Using the unnamed code, the densities of 15 crystals that contain oxygen were calculated with BLYP+D3(BJ). The results are set out in the table below. The mean atomic mass follows from the formula of each crystal and is not among the calculated results.

```
crystal,structure,density (g/cm³),mean atomic mass (u)
Sr3SnO,Pm-3m,5.0,79.51
HfO2,rutile,9.1,70.16
HfO2,P2_1/c,9.9,70.16
BaO2,I4/mmm,5.6,56.44
BaZrO3,cubic perovskite,6.1,55.31
SrO,P6_3/mmc,4.3,51.81
BaTiO3,Amm2,5.9,46.64
ZrO2,P4_2/nmc,6.0,41.07
MnO,rock salt,5.3,35.47
MgZn2O3,P-3m1,5.8,33.84
TiO2,P2_1/c,4.5,26.62
TiO2,P4_2/mnm,4.2,26.62
Al2O3,P-3m1,3.0,20.39
Al2O3,R-3c,4.0,20.39
MgO,P6_3/mmc,3.1,20.15
```

There is a tendency for density and mean atomic mass to go together: a higher density generally comes with a higher mean atomic mass. Not every pair fits, however. For ZrO2 and Sr3SnO the density is 6.0 g/cm³ and 5.0 g/cm³, and the mean atomic mass is 41.07 u and 79.51 u, so the higher density here goes with the lower mean atomic mass.

The heavier atoms of Sr3SnO would by themselves make it denser than ZrO2. They occupy more space, however, at 26.3 Å³ per atom against 11.4 Å³, and this is what makes Sr3SnO the less dense crystal, because density is the mean atomic mass divided by the volume per atom. The highest density in the table belongs to HfO2 (P2_1/c), at 9.9 g/cm³, and the lowest to Al2O3 (P-3m1), at 3.0 g/cm³.